# Crystals of space group P4/nmm: Fermi velocity, volume per atom and density

For 8 crystals of space group P4/nmm, the table gives the Fermi velocity, volume per atom and density as calculated with PBE in VASP.

| crystal | mean Fermi velocity (×10⁵ m/s) | volume per atom (Å³) | density (g/cm³) |
|---|---|---|---|
| TiNi | 2.17 | 13.72 | 6.449 |
| TiCd | 3.56 | 19.23 | 6.921 |
| TiAg | 4.01 | 17.45 | 7.409 |
| ZrCd | 4.01 | 22.22 | 7.610 |
| NiCu | 2.59 | 11.39 | 8.912 |
| Bi | 12.92 | 35.17 | 9.867 |
| AgMo | 3.89 | 17.12 | 9.882 |
| HfCd | 4.52 | 21.81 | 11.072 |

Bi has the highest Fermi velocity in the table, 12.92 ×10⁵ m/s, and TiNi the lowest Fermi velocity, 2.17 ×10⁵ m/s. Crystals with a higher Fermi velocity mostly have a larger volume per atom as well. TiAg goes against this: its Fermi velocity is higher than that of TiCd (4.01 ×10⁵ m/s against 3.56 ×10⁵ m/s), yet its volume per atom is smaller (17.45 Å³ against 19.23 Å³).